### Arsenic-doped crystals that contain selenium: substitution energy, change in volume per atom and density of states near the Fermi level

The table lists the substitution energy, change in volume per atom and density of states near the Fermi level of 9 arsenic-doped crystals that contain selenium, which we calculate with PBE+D3(BJ) in VASP.

```
crystal      crystal structure                                                                defect  substitution energy (eV)  change in volume (%)  DOS within 0.4 eV of the Fermi level (states/eV per atom)
Pb2Se2C                  I-4m2                                            As-doped, cell of 25 atoms                      -2.6                   3.5                                                      0.279
Pt4Te3Se3S2               P3m1                                            As-doped, cell of 36 atoms                      -0.2                  -1.0                                                      0.299
PtSe2                CdI2 type  As-doped, +1.6% biaxial strain in the (0001) plane, cell of 27 atoms                       0.1                  -0.2                                                      0.244
TaPtSeS3                  P3m1                                            As-doped, cell of 24 atoms                       0.9                  -0.7                                                      0.379
Ta2TeSe3                  P3m1                                            As-doped, cell of 36 atoms                       1.0                  -0.3                                                      0.574
HfTeSe                    P3m1                                            As-doped, cell of 27 atoms                       1.4                  -0.4                                                      0.215
Hf2TeSe3                  P3m1                                            As-doped, cell of 24 atoms                       1.8                  -1.4                                                      0.226
Hf2Te2SeS                 P3m1                                            As-doped, cell of 24 atoms                       2.0                   0.0                                                      0.223
TaNbSe2S2                 P3m1                                            As-doped, cell of 24 atoms                       2.0                   0.0                                                      0.598
```

As-doped TaNbSe2S2 has the highest density of states near the Fermi level in the table (0.598 states/eV per atom), and As-doped HfTeSe has the lowest density of states near the Fermi level (0.215 states/eV per atom). Across the table, the substitution energy does not follow the density of states near the Fermi level in any clear way. We consider neutral defects only, and the energies assume atoms exchanged with the pure elements.